## Table of band gaps for crystals that contain hafnium

Calculations with PBE in Quantum ESPRESSO 7.5 give the band gaps listed below for 8 crystals that contain hafnium. The mean atomic mass is not a result of the calculations, but follows directly from the formula. Not all of the crystals considered here are necessarily accessible, since calculations of this kind do not decide that, and some exist only on paper.

| crystal | structure | band gap (eV) | mean atomic mass (u) |
|---|---|---|---|
| HfNb3S4O4 | Cmmm | 0.000 | 54.1 |
| Hf2TiNbO8 | P-4m2 | 0.000 | 52.1 |
| HfTiN2 | P-6m2 | 0.000 | 63.6 |
| Sr4ZrHf2NbO12 | I4/mmm | 0.000 | 54.2 |
| ZrHf2TiS8 | C222 | 0.180 | 62.7 |
| ZrHfO4 | I-4m2 | 4.082 | 55.6 |
| ZrHfO4 | C2/m | 4.163 | 55.6 |
| HfSi2O6 | C2 | 5.101 | 36.7 |

No clear connection between the band gap and the mean atomic mass can be seen among these crystals. Averaged over the 3 crystals that contain niobium, the band gap is 0.000 eV. For the remaining crystals the mean is 2.705 eV.